# Point defects in crystals that contain aluminium and their calculated maximum shift of a host atom and outward shift of the neighbours

The table below contains 17 point defects in crystals that contain aluminium, together with their maximum shift of a host atom and outward shift of the neighbours as calculated in UPET 0.3.1 with PET-OMat-S.

<table>
<tr><th>crystal</th><th>crystal structure</th><th>defect</th><th>max. shift of a host atom (Å)</th><th>mean outward shift of neighbours (Å)</th></tr>
<tr><td>Al6GaP7</td><td>Cm</td><td>P vacancy (site 1 of 7), cell of 41 atoms</td><td>0.158</td><td>-0.09</td></tr>
<tr><td>BaAlGe</td><td>P-6m2</td><td>Al vacancy, cell of 23 atoms</td><td>0.120</td><td>-0.07</td></tr>
<tr><td>Al5GaN6</td><td>P3m1</td><td>Al-on-Ga antisite, cell of 48 atoms</td><td>0.060</td><td>-0.05</td></tr>
<tr><td>Al2Ga4P3N3</td><td>P3m1</td><td>N vacancy (site 1 of 3), cell of 35 atoms</td><td>0.566</td><td>-0.05</td></tr>
<tr><td>Y4AlInN6</td><td>P3m1</td><td>In-on-Y antisite (site 4 of 4), cell of 36 atoms</td><td>0.210</td><td>-0.03</td></tr>
<tr><td>Al3Ga2In3N8</td><td>P3m1</td><td>N vacancy (site 6 of 8), cell of 47 atoms</td><td>0.219</td><td>-0.03</td></tr>
<tr><td>MgAl3</td><td>Cmmm</td><td>Al vacancy (next to 8 Al and 4 Mg), cell of 31 atoms</td><td>0.081</td><td>-0.02</td></tr>
<tr><td>Al3Pt2</td><td>P-3m1</td><td>Pt vacancy, cell of 29 atoms</td><td>0.091</td><td>-0.01</td></tr>
<tr><td>BaAl9Fe2</td><td>P6/mmm</td><td>Al vacancy (10-fold site), cell of 23 atoms</td><td>0.089</td><td>0.01</td></tr>
<tr><td>Al2GaInN4</td><td>P-42m</td><td>N vacancy, cell of 31 atoms</td><td>0.318</td><td>0.01</td></tr>
<tr><td>AlGa4PN4</td><td>R3m</td><td>Ga vacancy (site 1 of 4), cell of 29 atoms</td><td>0.837</td><td>0.03</td></tr>
<tr><td>GaAlN2</td><td>P-4m2</td><td>Ga-on-Al antisite, cell of 32 atoms</td><td>0.056</td><td>0.06</td></tr>
<tr><td>LaScAl2O6</td><td>Imm2</td><td>La vacancy, cell of 39 atoms</td><td>0.118</td><td>0.06</td></tr>
<tr><td>Al4Sb3P</td><td>P-42m</td><td>P-on-Al antisite, −1% biaxial strain in the (001) plane, cell of 32 atoms</td><td>0.217</td><td>0.06</td></tr>
<tr><td>AlGa2InAs4</td><td>P3m1</td><td>As-on-Ga antisite (site 2 of 2), cell of 32 atoms</td><td>0.108</td><td>0.10</td></tr>
<tr><td>AlBAs2</td><td>R3m</td><td>As-on-Al antisite, cell of 28 atoms</td><td>0.176</td><td>0.10</td></tr>
<tr><td>ScZnAlO4</td><td>R3m</td><td>Zn vacancy, cell of 27 atoms</td><td>0.172</td><td>0.17</td></tr>
</table>

Of all crystals listed, the Ga vacancy in AlGa4PN4 has the largest maximum shift of a host atom (0.837 Å), while the Ga-on-Al antisite in GaAlN2 has the smallest (0.056 Å). Within this table, the outward shift of the neighbours and the maximum shift of a host atom appear to be unrelated. The mean maximum shift of a host atom is 0.445 Å for the 4 crystals that contain phosphorus and 0.140 Å for the others.